This brief covers 9 sheets that contain tellurium. For each, it gives ionisation energy, band gap and electron affinity. The values come from PBE0@PBE calculations run in GPAW 26.7.0. All crystal structures come from an earlier relaxation with r2SCAN.

| crystal | ionisation energy (eV) | band gap (eV) | electron affinity (eV) |
|---|---|---|---|
| WTe2 | 5.2 | 2.040 | 3.17 |
| Al3GaTe4 | 5.6 | 2.669 | 2.92 |
| AlGaTe2 | 5.7 | 2.639 | 3.03 |
| AlGa3Te4 | 5.7 | 2.371 | 3.31 |
| Pb3BiSb5Te12 | 5.7 | 1.759 | 3.95 |
| Bi2Te3 | 5.9 | 2.092 | 3.83 |
| BaSb2Te4 | 6.0 | 1.857 | 4.13 |
| BaIn2Te4 | 6.4 | 1.817 | 4.57 |
| Al2GaIn3Te2Se4 | 6.4 | 2.977 | 3.47 |

The trend is negative. A larger band gap usually comes with a smaller electron affinity. Al2GaIn3Te2Se4 and WTe2 form an exception. Al2GaIn3Te2Se4 has a larger band gap (2.977 eV against 2.040 eV). Its electron affinity is larger all the same (3.47 eV against 3.17 eV).